Crystals that contain selenium compared by refractive index, static permittivity and effective electron mass

Calculations with PBEsol in VASP give the refractive index, static permittivity and effective electron mass shown here. The set holds 18 crystals that contain selenium.

| crystal | structure | long-wavelength refractive index | static relative permittivity | electron mass (mₑ) |
|---|---|---|---|---|
| Mg5Te4Se | I-4 | 2.3 | 7.87 | 0.168 |
| Al2Se2S | Imm2 | 2.4 | 8.72 | 0.366 |
| Na4Mg2SeS3 | Fmm2 | 1.9 | 6.82 | 0.281 |
| Ba2SrSeO6 | Fm-3m | 2.0 | 19.22 | 0.491 |
| LaTlSe2 | R-3m | 2.9 | 21.16 | 1.016 |
| Na2Se | antifluorite | 2.0 | 7.17 | 0.226 |
| ZrHfSe2S2 | C2 | 2.5 | 8.40 | 1.047 |
| Zn3BeSeS3 | P3m1 | 2.5 | 8.68 | 0.188 |
| Cu2B2SeS3 | C2 | 3.0 | 9.99 | 0.435 |
| MgCdSe2 | I-42d | 2.4 | 8.74 | 0.137 |
| Mg4TeSe3 | Cm | 2.2 | 7.60 | 0.190 |
| MgZn2Se3 | P3m1 | 2.5 | 9.31 | 0.118 |
| Zn5SeS4 | Cm | 2.5 | 9.29 | 0.151 |
| GeSnSe2S2 | C2 | 2.7 | 11.03 | 0.248 |
| Zn4SeS3 | Pm | 2.5 | 9.17 | 0.151 |
| CaMg2ZnCd2Se6 | Cm | 2.4 | 8.86 | 0.145 |
| MgSeO4 | Cmcm | 1.7 | 7.26 | 0.493 |
| BeCdSeS | Pmm2 | 2.6 | 9.71 | 0.182 |

The highest static permittivity belongs to LaTlSe2 (21.16). The lowest static permittivity belongs to Na4Mg2SeS3 (6.82). Look at refractive index and static permittivity side by side. A higher refractive index usually comes with a higher static permittivity. One exception is ZrHfSe2S2 compared with Ba2SrSeO6. The refractive index of ZrHfSe2S2 is higher (2.5 against 2.0). Its static permittivity, 8.40, is still lower than the 19.22 of Ba2SrSeO6.